**Films with (010) faces: calculated ionisation energy, band gap and surface energy**

The values of ionisation energy, band gap and surface energy below were calculated, not measured. They cover 10 films with (010) faces and were obtained with PBEsol in GPAW.

```
crystal         crystal structure    film  ionisation energy (eV)  band gap (eV)  surface energy (J/m²)
ScAlN2(010)                  C2/m   7.6 Å                    3.86           0.66                    3.0
Sc2TiSiO7(010)                 Cm  13.0 Å                    6.29           3.81                    1.3
ScInCu2O4(010)               C2/m   6.5 Å                    4.66           0.94                    1.0
AlBPN(010)                     Cm   7.7 Å                    4.53           0.37                    0.8
Sr2Si(010)                   Pnma  10.2 Å                    2.66           0.16                    0.7
CaF2(010)                    Pnma   8.9 Å                    7.70           6.58                    0.6
ZnCl2(010)                 Pna2_1  15.6 Å                    7.38           3.42                    0.3
ZnCd3Se3S(010)                 Cm  10.4 Å                    5.78           1.53                    0.3
K3Na2Cl5(010)                Immm   9.1 Å                    6.32           4.97                    0.1
RbInBr4(010)               P2_1/c   7.2 Å                    6.31           2.54                    0.1
```

CaF2(010) has the highest ionisation energy in the table, at 7.70 eV. Sr2Si(010) has the lowest, at 2.66 eV. Where the band gap is larger, the ionisation energy is usually higher too. One exception involves ScAlN2(010) and AlBPN(010). Of the two, ScAlN2(010) has the larger band gap, 0.66 eV to 0.37 eV. Its ionisation energy, at 3.86 eV, is lower than the 4.53 eV of AlBPN(010).